## Substitution energy, distance to the site's neighbours and change in volume per atom of antimony-doped crystals that contain phosphorus

We calculated the substitution energy, distance to the site's neighbours and change in volume per atom of 7 antimony-doped crystals that contain phosphorus with PBE in the unnamed plane-wave code. The results are collected in the table below.

| crystal | crystal structure | defect | substitution energy (eV) | mean distance to neighbours (Å) | change in volume (%) |
|---|---|---|---|---|---|
| BeCdSn2P4 | I-4 | Sb-doped, cell of 32 atoms | 1.269 | 2.581 | 0.82 |
| TaNbAsP | Imm2 | Sb-doped, cell of 36 atoms | 1.641 | 2.709 | 1.21 |
| Sn4As3P | Pm-3m | Sb-doped, cell of 32 atoms | 0.181 | 2.879 | 0.14 |
| GaP | zinc blende | Sb-doped, cell of 54 atoms | 1.117 | 2.570 | 1.41 |
| Ta4As3P | C2 | Sb-doped, cell of 32 atoms | 1.683 | 2.722 | 1.38 |
| Al2Ga2AsPN2 | P2 | Sb-doped, cell of 32 atoms | 2.021 | 2.547 | 2.47 |
| Al3AsP2 | P3m1 | Sb-doped, cell of 24 atoms | 1.104 | 2.589 | 2.19 |

The largest change in volume per atom in the table belongs to Sb-doped Al2Ga2AsPN2 (2.47 %), and the smallest to Sb-doped Sn4As3P (0.14 %). Crystals with a larger change in volume per atom mostly have a smaller distance to the site's neighbours. This is a tendency, not a strict rule. Compare Sb-doped Ta4As3P and Sb-doped BeCdSn2P4. Sb-doped Ta4As3P has the larger change in volume per atom, 1.38 % against 0.82 %. Its distance to the site's neighbours, however, is larger: 2.722 Å against 2.581 Å. All defects here carry no charge. Their energies refer to atoms exchanged with the pure elements.